The table lists Poisson's ratio, transverse speed of sound and mean nearest-neighbour distance for 9 crystals that contain zirconium. All values were obtained from MACE-MPA-0 calculations in MACE 0.3.16.

```
crystal             Poisson's ratio  transverse speed of sound (km/s)  mean nearest-neighbour distance (Å)
Zr6FeS2 (P-62m)              0.3413                               2.8                                 2.70
ZrWSi2 (Pmc2_1)              0.3366                               2.6                                 2.51
La2ZrTiO7 (Cmc2_1)           0.3299                               2.8                                 2.05
ZrHf2NbN4 (Pmm2)             0.3202                               3.2                                 2.23
ZrHfTiN3 (P-3m1)             0.2792                               3.9                                 2.21
NaLiZrMoO6 (R3)              0.2742                               3.4                                 2.01
ZrHfCo4Si4 (C2/m)            0.2727                               3.7                                 2.37
ZrTaSi2 (P4/mmm)             0.2576                               3.1                                 2.61
ZrHf2CN2 (I4/mmm)            0.2489                               3.8                                 2.26
```

With 0.3413, the Poisson's ratio of Zr6FeS2 is the highest in the set. At the other end, ZrHf2CN2 has 0.2489. The data show a tendency for Poisson's ratio to be lower where transverse speed of sound is higher. Compared with ZrTaSi2, ZrHfTiN3 has a higher transverse speed of sound (3.9 km/s versus 3.1 km/s) and yet a higher Poisson's ratio (0.2792 versus 0.2576).